## Calculated volume per atom, maximum zone-centre phonon frequency without LO shift and minimum optical phonon frequency of crystals of space group P3m1

Below are 11 crystals of space group P3m1 with their volume per atom, maximum zone-centre phonon frequency without LO shift and minimum optical phonon frequency. Every value comes from a PET-OMAD-S calculation in UPET.

```
crystal,volume per atom (Å³),"max. phonon at Γ, no LO shift (cm⁻¹)",min. optical phonon at Γ (cm⁻¹)
Al2GaInN4,11.9,793,83
Hg3Te2Se,32.7,158,15
NbWCO,12.5,755,79
NbVC,12.2,645,191
GaIn4As3N8,14.5,617,34
Ga2In3SbN6,14.5,645,-32
Al2Ga4PN5,12.2,763,63
Cu2AuCl3,19.7,311,-54
AlGa3Sb4,28.7,313,35
Cd2TeSe,31.1,173,29
Si2SnC3,12.5,898,124
```

Of all entries, NbVC shows the highest minimum optical phonon frequency and Cu2AuCl3 the lowest minimum optical phonon frequency. In general, the volume per atom is smaller where the minimum optical phonon frequency is higher, though not in every case. AlGa3Sb4 and Ga2In3SbN6 go against the tendency. With 35 cm⁻¹ against -32 cm⁻¹, the minimum optical phonon frequency of AlGa3Sb4 is higher, while its volume per atom, 28.7 Å³, is larger than that of Ga2In3SbN6, 14.5 Å³. A mean minimum optical phonon frequency of 131 cm⁻¹ holds for the 3 crystals that contain carbon, against 22 cm⁻¹ for the rest. Phonon frequencies below zero in the table are imaginary frequencies. Their presence means the structure cannot be stable in this form. Not all of these crystals are necessarily accessible. Calculations like these cannot decide that, and some structures exist only on paper.